## Crystals that contain aluminium: density, volume per atom and formation energy

The table below lists the density, volume per atom and formation energy of 8 crystals that contain aluminium, all of which I calculated with r2SCAN in the unnamed plane-wave code.

\begin{tabular}{lrrrr}
\hline
crystal & structure & density (g/cm³) & volume per atom (Å³) & formation energy (eV/atom) \\
\hline
YSc2Al2N5 & R-3m & 4.675 & 10.756 & -1.691 \\
Ti4Al2CN & P-3m1 & 4.188 & 13.455 & -1.059 \\
Al12Ni2Rh6Ir3Ru & Fmm2 & 9.209 & 13.046 & -1.021 \\
Al2AgAuS4 & I-4 & 4.811 & 21.015 & -0.834 \\
AlMo3 & P4/mmm & 8.477 & 15.418 & 0.003 \\
Al6Ag & R-3 & 3.937 & 16.253 & 0.026 \\
AlIn3 & P4/mmm & 6.469 & 23.837 & 0.107 \\
LaAl3 & P6\_3/mmc & 3.676 & 24.827 & 0.228 \\
\hline
\end{tabular}

Of the crystals listed, LaAl3 has the largest volume per atom, 24.827 Å³, and YSc2Al2N5 the smallest, 10.756 Å³. I see a general tendency for the volume per atom to be larger in crystals whose formation energy is higher. The tendency does not hold for Al12Ni2Rh6Ir3Ru and Ti4Al2CN: with -1.021 eV/atom the formation energy of Al12Ni2Rh6Ir3Ru is higher than the -1.059 eV/atom of Ti4Al2CN, while the volume per atom of Al12Ni2Rh6Ir3Ru, 13.046 Å³, is smaller than that of Ti4Al2CN, 13.455 Å³.